Formation energy and density of states at the Fermi level for a set of crystals that contain tin

For 12 crystals that contain tin, the formation energy and density of states at the Fermi level given here were calculated with PBE+D3(BJ), using VASP.

```
crystal       structure  formation energy (eV/atom)  DOS at the Fermi level (states/eV per atom)
GeSn2Te3SeS2       P3m1                     -0.1462                                         0.49
PtSn2Te3SeS2       P3m1                     -0.2695                                         0.32
MoSnTeSe3          P3m1                     -0.2902                                         0.30
WSnSe2S2           P3m1                     -0.3418                                         0.24
WSnSe2S2          P-6m2                     -0.3520                                         0.29
TaSnSe4            P2/m                     -0.5390                                         0.49
ZrSn2Te3SeS2       P3m1                     -0.5647                                         0.28
NbSnSeS3             Pm                     -0.7003                                         0.48
TiSnSe2S2          P2/m                     -0.7824                                         0.26
TiSnSe2S2            Pm                     -0.7833                                         0.21
TiSnSe2S2            Cm                     -0.7833                                         0.24
SnSb2O4            R-3m                     -0.9430                                         0.17
```

The formation energy and the density of states at the Fermi level tend to rise together: a higher formation energy usually comes with a higher density of states at the Fermi level. WSnSe2S2 (P3m1) goes against this trend. Its formation energy is higher than that of NbSnSeS3, -0.3418 eV/atom against -0.7003 eV/atom. Yet its density of states at the Fermi level is lower, 0.24 states/eV per atom against 0.48 states/eV per atom. MoSnTeSe3 and TaSnSe4 form a further exception. The formation energy of MoSnTeSe3 is higher (-0.2902 eV/atom versus -0.5390 eV/atom), while its density of states at the Fermi level (0.30 states/eV per atom) is lower than that of TaSnSe4 (0.49 states/eV per atom). The 3 crystals that contain titanium have a mean density of states at the Fermi level of 0.24 states/eV per atom, and the others one of 0.34 states/eV per atom.